I ran PBE calculations in VASP 6.6.1 on 9 crystals of space group Pmn2_1 that contain platinum, and the table below collects their lattice parameter a and lattice parameter b.

| crystal | a (Å) | b (Å) |
|---|---|---|
| PtRuSiGe | 3.268 | 5.701 |
| CoPtSi2 | 3.449 | 5.299 |
| CoPtSiGe | 3.508 | 5.412 |
| PdPtSi2 | 3.580 | 5.620 |
| PdPtGe2 | 3.702 | 5.802 |
| Pt2GePb | 3.731 | 6.661 |
| Ti2Pt2SiGe | 3.861 | 6.415 |
| HfPtSi2 | 4.106 | 5.769 |
| Al2NiPt | 4.142 | 5.219 |

There is no evident trend connecting the lattice parameter a with the lattice parameter b in these data.